The following table brings together 10 antimony-doped crystals, with change in volume per atom and substitution energy for each, as calculated with PET-OMat-S in the program UPET.

```
crystal       crystal structure                                                              defect  change in volume (%)  substitution energy (eV)
Cd3Hg2Te3Se2                R3m                                          Sb-doped, cell of 30 atoms                 −0.23                     1.504
Nb                          bcc                                          Sb-doped, cell of 54 atoms                  0.32                    −0.822
Pb4Se3S                    R-3m                                          Sb-doped, cell of 32 atoms                  0.69                     1.763
TiSiC2                      R3m  Sb-doped, −1% biaxial strain in the (0001) plane, cell of 64 atoms                  0.60                     2.067
Sn3Pb3Se5S                 P3m1                                          Sb-doped, cell of 48 atoms                  0.77                     0.716
Zn5Be2Se3S4                 R3m                                          Sb-doped, cell of 42 atoms                  1.18                     2.775
HfSiO4                 I4_1/amd                                          Sb-doped, cell of 36 atoms                  1.22                     8.266
ZrHfTi2O8                  Imm2                                          Sb-doped, cell of 36 atoms                  1.15                     5.102
ZnS                      P6_3mc                                          Sb-doped, cell of 48 atoms                  1.82                     3.066
Mg2Zn2BeS5                  R3m                                          Sb-doped, cell of 40 atoms                  2.44                     3.404
```

There is a general trend linking the two properties. Crystals whose substitution energy is higher mostly have a change in volume per atom that is larger too. The comparison between Sb-doped TiSiC2 and Sb-doped Sn3Pb3Se5S breaks the pattern. The substitution energy is 2.067 eV for Sb-doped TiSiC2 and 0.716 eV for Sb-doped Sn3Pb3Se5S, but the change in volume per atom of Sb-doped TiSiC2, 0.60 %, is smaller than the 0.77 % found for Sb-doped Sn3Pb3Se5S. Likewise, the substitution energy of Sb-doped HfSiO4 is higher than that of Sb-doped Mg2Zn2BeS5, 8.266 eV against 3.404 eV, and still its change in volume per atom is smaller, with 1.22 % for Sb-doped HfSiO4 compared with 2.44 % for Sb-doped Mg2Zn2BeS5. At one end of the range stands Sb-doped Mg2Zn2BeS5, whose change in volume per atom of 2.44 % is the largest here. At the other end is Sb-doped Cd3Hg2Te3Se2, with −0.23 %.

Each defect is neutral, and its energy is given for atoms traded with the pure elements.